This table gathers calculated volume per atom and density for 9 crystals that contain indium. The calculations were done in GPAW with LDA.

<table>
<tr><th>crystal</th><th>structure</th><th>volume per atom (Å³)</th><th>density (g/cm³)</th></tr>
<tr><td>AlIn2Sb2As</td><td>Imm2</td><td>29.2</td><td>5.45</td></tr>
<tr><td>InCuS</td><td>Cmme</td><td>24.8</td><td>4.69</td></tr>
<tr><td>InAuBi</td><td>half-Heusler</td><td>25.2</td><td>11.42</td></tr>
<tr><td>Sc2InN3</td><td>Immm</td><td>11.3</td><td>6.05</td></tr>
<tr><td>TiInN2</td><td>P4/mmm</td><td>10.8</td><td>7.34</td></tr>
<tr><td>MgIn2</td><td>I4/mmm</td><td>22.4</td><td>6.28</td></tr>
<tr><td>InSb</td><td>P4/nmm</td><td>26.6</td><td>7.39</td></tr>
<tr><td>GaInS3</td><td>P6_3/mmc</td><td>20.6</td><td>4.53</td></tr>
<tr><td>Al2InAs2P</td><td>P3m1</td><td>23.1</td><td>4.19</td></tr>
</table>

The volume per atom spans from 10.8 Å³ for TiInN2 to 29.2 Å³ for AlIn2Sb2As. Knowing the density of a crystal here tells us little about its volume per atom. To obtain a density, we divide the mean atomic mass by the volume per atom. For a mass in u and a volume in Å³, the quotient times 1.6605 is the density in g/cm³. Compare TiInN2 and InSb. Their densities are close, at 7.34 g/cm³ and 7.39 g/cm³, while the volume per atom is 10.8 Å³ for TiInN2 and 26.6 Å³ for InSb.